## Calculated mean nearest-neighbour distance, elastic constant C12 and elastic constant C11 for elemental crystals

Here we have 12 elemental crystals, and the table gives their mean nearest-neighbour distance, elastic constant C12 and elastic constant C11 as we calculate them with LAK in VASP.

```
crystal  structure  mean nearest-neighbour distance (Å)  C12 (GPa)  C11 (GPa)
Na             bcc                                3.644       12.2       22.7
Ti             fcc                                2.953       95.1      133.8
Sn         diamond                                2.913       24.2       58.1
Ta             bcc                                2.912      166.9      247.8
Ti             bcc                                2.902       80.2      122.1
Al             fcc                                2.818       68.0      153.0
Mo             bcc                                2.768      140.3      451.2
Rh             fcc                                2.737      153.8      359.3
Co             fcc                                2.538      155.0      242.1
Ge         diamond                                2.508       36.4      116.3
Ni             fcc                                2.508      156.8      296.2
Si         diamond                                2.365       58.4      175.4
```

If we scan the elastic constant C11 column, Mo comes out on top and Na ends up at the bottom. Elastic constant C12 and elastic constant C11 tend to move together here: a higher elastic constant C12 usually comes with a higher elastic constant C11. One exception shows up with Ta and Mo: Ta has the higher elastic constant C12 (166.9 GPa against 140.3 GPa), and still its elastic constant C11 is lower, 247.8 GPa against 451.2 GPa. Averaging the elastic constant C11 over the 3 crystals that have the diamond structure gives 116.6 GPa. Over the remaining crystals it gives 225.4 GPa.